A comparison of bulk modulus, Debye temperature, formation energy and mean nearest-neighbour distance across crystals that contain zirconium

This table summarises the bulk modulus, Debye temperature, formation energy and mean nearest-neighbour distance of 8 crystals that contain zirconium. The values are not measured but were calculated with PBE in the unnamed plane-wave code.

| crystal | bulk modulus (GPa) | elastic Debye temperature (K) | formation energy (eV/atom) | mean nearest-neighbour distance (Å) |
|---|---|---|---|---|
| Zr3TiO8 (C222) | 174 | 430 | −3.30 | 2.02 |
| MgZr4ZnO10 (Amm2) | 144 | 473 | −3.04 | 2.03 |
| ZrHfSiGeO8 (Pmmm) | 203 | 599 | −2.55 | 1.94 |
| ZrTiPb2O6 (P4mm) | 70 | 289 | −2.39 | 2.04 |
| NaZrS2 (R3m) | 60 | 352 | −1.51 | 2.68 |
| ZrTiSi2 (Pmmm) | 121 | 355 | −0.52 | 2.71 |
| Zr2As3PS12 (Pm) | 15 | 187 | −0.52 | 2.19 |
| ZrIn3N4 (Pm-3m) | 163 | 408 | −0.04 | 2.36 |

Crystals with a larger mean nearest-neighbour distance tend, on the whole, to have a higher formation energy as well. NaZrS2 departs from this trend. Its mean nearest-neighbour distance is larger than that of Zr2As3PS12 (2.68 Å against 2.19 Å), yet its formation energy is lower (−1.51 eV/atom against −0.52 eV/atom). The mean nearest-neighbour distance is largest for ZrTiSi2, at 2.71 Å, and smallest for ZrHfSiGeO8, at 1.94 Å.